For 8 crystals of two elements, the volume per atom and bulk modulus were calculated with LDA using SIESTA. The results are tabulated below. The mean atomic mass column followed directly from each formula and was not calculated.

```
crystal            volume per atom (Å³)  bulk modulus (GPa)  mean atomic mass (u)
CuPd (CsCl type)                   12.6              209.45                  85.0
TaNb (CsCl type)                   17.2              210.88                 136.9
SnTe2 (P6_3mc)                     30.0               53.93                 124.6
MgBr2 (CdI2 type)                  25.2               24.86                  61.4
Hf3N4 (I-43d)                      14.8              130.49                  84.5
Si5C3 (P-43m)                      12.4              170.45                  22.1
HfS2 (P6_3mc)                      21.0               46.29                  80.9
In2Se3 (Imm2)                      27.4               36.34                  93.3
```

Across the table, the bulk modulus ranged from 24.86 GPa for MgBr2 to 210.88 GPa for TaNb. In general, the volume per atom was smaller where the bulk modulus was higher. TaNb (bulk modulus 210.88 GPa, volume per atom 17.2 Å³) and Si5C3 (bulk modulus 170.45 GPa, volume per atom 12.4 Å³) did not fit: the crystal with the higher bulk modulus had the larger volume per atom. SnTe2 and MgBr2 did not follow the tendency either. Although SnTe2 had the higher bulk modulus, 53.93 GPa to 24.86 GPa, its volume per atom of 30.0 Å³ was larger than the 25.2 Å³ found for MgBr2. Compared with measurement, LDA volumes are usually a little smaller and LDA densities a little higher.